**Crystals with the spinel structure: net spin moment per atom, volume per atom and density**

The following table contains calculated values: the net spin moment per atom, volume per atom and density of 14 crystals with the spinel structure, obtained with PBEsol in VASP. Of the quantities listed, only the mean atomic mass is obtained from the formula rather than from the calculations.

```
crystal   net moment per atom (μB)  mean atomic mass (u)  volume per atom (Å³)  density (g/cm³)
HfFe2O4                        1.1                  50.6                 11.46            7.331
In2FeO4                        0.6                  49.9                 12.84            6.455
FeCo2O4                        0.6                  34.0                  9.24            6.103
Co2GeO4                        0.9                  36.4                  9.99            6.041
Lu2MnS4                        0.7                  76.2                 22.17            5.705
Cu2SiO4                        0.3                  31.3                  9.50            5.473
NaMo2O4                        0.4                  39.8                 12.15            5.443
Co2SiO4                        0.9                  30.0                  9.34            5.333
KMo2O4                         0.6                  42.1                 13.89            5.038
TiFe2O4                        1.1                  31.9                 10.59            5.008
MgCr2Se4                       0.9                  63.5                 21.33            4.940
V2MnO4                         1.2                  31.5                 10.62            4.933
Cr2CdS4                        0.9                  49.2                 18.72            4.368
V2CuS4                         0.4                  42.0                 16.33            4.266
```

As the mean atomic mass increases, the volume per atom mostly increases too. An exception is HfFe2O4. Its mean atomic mass of 50.6 u exceeds the 42.0 u of V2CuS4, but its volume per atom, 11.46 Å³, is smaller than that of V2CuS4, 16.33 Å³. The tendency is also not followed by FeCo2O4 and Cu2SiO4. In this pair it is FeCo2O4 that has the higher mean atomic mass, at 34.0 u compared with 31.3 u for Cu2SiO4. Its volume per atom, however, is smaller, amounting to 9.24 Å³ as against 9.50 Å³.